For 8 point defects in crystals that contain indium, the change in volume per atom and distance to the site's neighbours were calculated with r2SCAN in VASP 6.6.1, and the table gathers the results.

| crystal | crystal structure | defect | change in volume (%) | mean distance to neighbours (Å) |
|---|---|---|---|---|
| Ga3In2Sb2As3 | R3m | Si-doped, cell of 30 atoms | −2.53 | 2.50 |
| Sc3AlInN5 | Cm | Ti-doped, cell of 30 atoms | −1.19 | 2.17 |
| AlIn2AsP2 | P3m1 | Si-doped, cell of 24 atoms | −0.45 | 2.55 |
| Sc2Al3In2N7 | R3m | 25% Si | −0.05 | 2.06 |
| Ga2InAu2 | P6_3/mmc | 8.33% Cd | 0.76 | 2.86 |
| Hf2InC | P6_3/mmc | 12.5% B | 0.92 | 2.30 |
| AlGa2InP4 | Cm | 25% Ge | 1.05 | 2.44 |
| InCuO2 | P6_3/mmc | Pb-doped, cell of 32 atoms | 2.54 | 2.34 |

As far as this table goes, distance to the site's neighbours and change in volume per atom appear unrelated. Those that contain gallium, 3 in all, reach a mean distance to the site's neighbours of 2.60 Å, while the remaining crystals average 2.28 Å.